## Calculated minimum direct gaps of crystals that contain silicon

The following values are calculated, not measured: minimum direct gaps for 13 crystals that contain silicon, obtained with PBEsol in SIESTA. Note that the mean atomic mass column comes from the chemical formula, not from the calculations.

| crystal | structure | mean atomic mass (u) | minimum direct gap (eV) |
|---|---|---|---|
| SiC2N4 | Pn-3m | 15.45 | 3.982 |
| Si3CO8 | P3m1 | 18.69 | 5.099 |
| SiC | R-3m | 20.05 | 1.740 |
| SiGeO4 | P-42_1m | 27.45 | 2.764 |
| ZrSi2GeO8 | Pm | 29.00 | 1.377 |
| Y3Si6N11 | P4bm | 29.47 | 2.964 |
| Si2GeSnO8 | Pm | 31.29 | 2.087 |
| HfSi2GeO8 | Pm | 36.27 | 1.732 |
| Si14GeSn | P-42m | 36.53 | 0.199 |
| Zn2SiGeP4 | Pc | 44.42 | 1.276 |
| Si2Sn | I-4m2 | 58.29 | 0.283 |
| Ru4Si3Ge | R3 | 70.15 | 0.281 |
| SiGe2Sn | I-42d | 73.01 | 0.465 |

- The mean atomic mass and the minimum direct gap broadly move in opposite directions. Crystals with a higher mean atomic mass mostly have a smaller minimum direct gap.
- Compare Y3Si6N11 with SiC. The mean atomic mass is 29.47 u for Y3Si6N11 and 20.05 u for SiC, so it is higher for Y3Si6N11, yet the minimum direct gap of Y3Si6N11, 2.964 eV, is larger than the 1.740 eV of SiC.
- The 3 crystals that contain carbon have a mean minimum direct gap of 3.607 eV, against 1.343 eV for the others.

Whether each of these crystals can be synthesised is not something these calculations reveal, and some of them exist only on paper.